This file holds formation energy and mean nearest-neighbour distance for 6 crystals that contain aluminium. The values come from PET-OMat-S calculations run in UPET.

<table>
<tr><th>crystal</th><th>structure</th><th>formation energy (eV/atom)</th><th>mean nearest-neighbour distance (Å)</th></tr>
<tr><td>Al7As4P3</td><td>C2</td><td>-0.541</td><td>2.4142</td></tr>
<tr><td>NaAlSi</td><td>half-Heusler</td><td>0.077</td><td>2.7240</td></tr>
<tr><td>AlNiCu</td><td>Pmmm</td><td>-0.165</td><td>2.4059</td></tr>
<tr><td>MgAl3B8</td><td>C2/m</td><td>-0.074</td><td>1.9536</td></tr>
<tr><td>Al3CuAg</td><td>P2/m</td><td>-0.060</td><td>2.5478</td></tr>
<tr><td>Al2CuPt</td><td>P4/mmm</td><td>-0.587</td><td>2.6316</td></tr>
</table>

Knowing the formation energy of a crystal here does not help predict its mean nearest-neighbour distance. The formation energy is highest for NaAlSi and lowest for Al2CuPt. The values are 0.077 eV/atom and -0.587 eV/atom.